Crystals that contain phosphorus and their calculated minimum direct gap and density

The table below gives the minimum direct gap and density of 16 crystals that contain phosphorus, as calculated with MS2 in GPAW.

| crystal | minimum direct gap (eV) | density (g/cm³) |
|---|---|---|
| AlP (zinc blende) | 4.071 | 2.3 |
| NaLi2P (Heusler) | 3.249 | 1.9 |
| Al2AsP (R3m) | 2.610 | 3.1 |
| Li3P (P6_3/mmc) | 2.468 | 1.5 |
| NaBeP (P6_3/mmc) | 2.349 | 2.1 |
| GaP (zinc blende) | 2.267 | 4.0 |
| Al2GaAsP2 (P3m1) | 2.112 | 3.4 |
| AlGa2AsP2 (P3m1) | 1.805 | 3.9 |
| Ga3AsP2 (P3m1) | 1.628 | 4.5 |
| Al2InAsP2 (P3m1) | 1.597 | 3.7 |
| KSnP (P6_3mc) | 1.423 | 3.6 |
| Ga2AsP (P3m1) | 1.256 | 4.7 |
| Ga3As2P (P3m1) | 1.210 | 4.9 |
| AlIn2AsP2 (P3m1) | 1.094 | 4.4 |
| B4Sb2AsP (I-42m) | 1.051 | 5.4 |
| Ba2TlPCl2 (P-6m2) | 0.785 | 4.6 |

A tendency is apparent: the density is mostly lower in those crystals where the minimum direct gap is larger. The tendency does not hold for AlP and Li3P. With a minimum direct gap of 4.071 eV, AlP lies above Li3P at 2.468 eV, yet the density of AlP is higher, with 2.3 g/cm³ against 1.5 g/cm³. The same irregularity appears in the comparison of GaP with KSnP. Here the minimum direct gap of GaP (2.267 eV) is larger than that of KSnP (1.423 eV), and yet the density of GaP is higher, 4.0 g/cm³ against 3.6 g/cm³. A mean density of 4.2 g/cm³ is found for the 9 crystals that contain arsenic, and one of 2.9 g/cm³ for all other crystals in the table.